## Computed density of states near the Fermi level and work function of films with (110) faces

Calculations with PBE, performed in GPAW 26.7.0, yield the density of states near the Fermi level and work function of the 13 films with (110) faces listed below. Structural relaxation preceded the calculations and was carried out with PBEsol.

```
crystal,crystal structure,film,DOS within 0.2 eV of the Fermi level (states/eV per atom),work function (eV)
AlCo(110),CsCl type,6.0 Å,0.8,4.8
Zn2GaNi4Si(110),–,"8 Å, Si at the surface",0.6,4.8
Al2CuIr(110),–,"8 Å, Al at the surface",0.4,4.8
AlNi(110),–,"10 Å, Al at the surface",0.5,4.8
V(110),bcc,16.7 Å,1.7,4.8
TaNb3(110),Fm-3m,9.3 Å,1.3,4.6
Ti2AlMo(110),Heusler,11.1 Å,1.0,4.4
TiNbSi4(110),F222,8.3 Å,0.5,4.2
TaAl(110),–,"12 Å, Al at the surface",0.5,4.1
Al(110),fcc,7.1 Å,0.4,4.0
NbC(110),–,"13 Å, Nb at the surface",0.4,3.9
ScHfCu2(110),P4/mmm,4.5 Å,1.3,3.6
ScZrCu2(110),P4/mmm,9.0 Å,1.2,3.6
```

The mean work function is 4.0 eV over the 3 crystals that contain copper and 4.4 eV over the remaining ones. The density of states near the Fermi level gives no reliable indication of the work function in this set.